Computed effective electron mass, minimum direct gap and effective hole mass for a set of crystals that contain phosphorus

We calculated the effective electron mass, minimum direct gap and effective hole mass of 18 crystals that contain phosphorus with LAK, using VASP 6.6.1, and the results are collected in the following table. These calculations were performed on structures relaxed earlier with r2SCAN. Only the mean atomic mass is taken directly from the formula rather than from the calculations.

| crystal | structure | mean atomic mass (u) | electron mass (mₑ) | minimum direct gap (eV) | hole mass (mₑ) |
|---|---|---|---|---|---|
| P2Se5 | Fdd2 | 65.26 | 0.534 | 1.1 | 1.0 |
| Al2B3P2N3 | Cm | 19.04 | 0.485 | 2.2 | 0.4 |
| SiGeP2O | P2_1 | 35.73 | 0.438 | 2.0 | 0.8 |
| GeP2H5CI3 | Amm2 | 44.36 | 0.413 | 1.7 | 0.8 |
| SnSbPS6 | R3 | 51.53 | 0.405 | 1.0 | 0.6 |
| B4PN3 | Cm | 14.53 | 0.376 | 1.6 | 0.3 |
| In4BP5 | Cm | 62.50 | 0.349 | 1.1 | 0.2 |
| AlGa3InP5 | R3m | 50.58 | 0.341 | 2.0 | 0.4 |
| InSnPS6 | R3 | 50.76 | 0.229 | 1.5 | 0.7 |
| Al3InSb2P2 | R3m | 62.65 | 0.199 | 1.2 | 0.3 |
| AlGaInP3 | P3m1 | 50.74 | 0.187 | 2.0 | 0.3 |
| AlGaIn3P5 | Imm2 | 59.60 | 0.187 | 2.1 | 0.3 |
| Ga5SbAs3P | Cm | 72.61 | 0.080 | 1.2 | 0.2 |
| In4GeP2Te | I-42m | 90.18 | 0.064 | 0.7 | 0.1 |
| In8As5P3 | Pm | 86.63 | 0.061 | 0.9 | 0.2 |
| In3As2P | Imm2 | 87.55 | 0.059 | 0.9 | 0.2 |
| In5As4P | Imm2 | 90.48 | 0.049 | 0.7 | 0.1 |
| In5SbAs3P | Cm | 95.16 | 0.040 | 0.4 | 0.1 |

There is a tendency for the effective electron mass to increase along with the effective hole mass: crystals with a larger effective hole mass mostly have a larger effective electron mass. One departure from the trend involves AlGaInP3 and In4BP5: AlGaInP3 has the larger effective hole mass of the two (0.3 mₑ versus 0.2 mₑ) but the smaller effective electron mass (0.187 mₑ versus 0.349 mₑ). The trend is also broken by InSnPS6 relative to B4PN3: despite a larger effective hole mass (0.7 mₑ versus 0.3 mₑ), InSnPS6 shows an effective electron mass of 0.229 mₑ, which is smaller than the 0.376 mₑ of B4PN3.